Calculated electron affinity, ionisation energy and band gap for films that contain titanium

This entry gives electron affinity, ionisation energy and band gap for 7 films that contain titanium. The values come from PBE calculations in CP2K. Geometries were not relaxed here. They were taken from a relaxation with PBEsol.

| crystal | crystal structure | film | electron affinity (eV) | ionisation energy (eV) | band gap (eV) |
|---|---|---|---|---|---|
| TiWO4(001) | P2_1/c | 9.8 Å | 4.598 | 4.76 | 0.2 |
| Ti2N2O(110) | Cmc2_1 | 15.4 Å | 2.563 | 4.62 | 2.1 |
| TiSnO4(100) | I-4m2 | 5.8 Å | 4.281 | 6.34 | 2.1 |
| TiO2(100) | P2_1/c | 9.4 Å | 5.270 | 7.60 | 2.3 |
| TiSiO4(100) | Cmmm | 6.2 Å | 4.555 | 7.78 | 3.2 |
| HfTiO4(010) | Pc | 4.7 Å | 3.960 | 7.81 | 3.8 |
| CsRbTiF6(11-20) | P3m1 | 6.0 Å | 2.517 | 7.54 | 5.0 |

Band gap and ionisation energy tend to rise together. Where the band gap is larger, the ionisation energy is mostly higher. CsRbTiF6(11-20) goes against this: its band gap is larger than that of TiSiO4(100) (5.0 eV against 3.2 eV), yet its ionisation energy is lower (7.54 eV against 7.78 eV).